Using PET-OMAD-S as implemented in UPET, we computed the minimum optical phonon frequency, volume per atom and elastic constant C11 of 10 crystals that contain tin, and the table shows them side by side.

| crystal | min. optical phonon at Γ (cm⁻¹) | volume per atom (Å³) | C11 (GPa) |
|---|---|---|---|
| Cs2SnI6 (Fm-3m) | 13.6 | 42.620 | 16.37 |
| Cs2CdSnCl6 (P4/mmm) | 29.7 | 30.816 | 58.25 |
| HgSnTeSe (R3m) | 61.3 | 26.392 | 74.53 |
| SnPb2S3 (P-3m1) | 44.8 | 25.006 | 86.52 |
| Si2Ge2Sn (R3m) | 31.4 | 23.524 | 104.25 |
| SiSnP2 (I-42d) | 55.4 | 21.106 | 106.38 |
| PdSn2 (fluorite) | 129.7 | 22.297 | 115.76 |
| Cu3AuSn4 (P-6m2) | 32.2 | 19.259 | 117.69 |
| Si4Ge2SnC3 (P3m1) | 59.4 | 15.232 | 188.37 |
| CaSnB2O6 (R-3) | 163.0 | 10.988 | 257.25 |

A higher minimum optical phonon frequency generally goes with a higher elastic constant C11 here, although individual crystals may not follow it. The rule does not hold for every pair. HgSnTeSe has a higher minimum optical phonon frequency than Cu3AuSn4 (61.3 cm⁻¹ against 32.2 cm⁻¹), yet a lower elastic constant C11 (74.53 GPa against 117.69 GPa).

Some of the crystals in this list exist only on paper, and calculations of this kind do not reveal which of them can be made.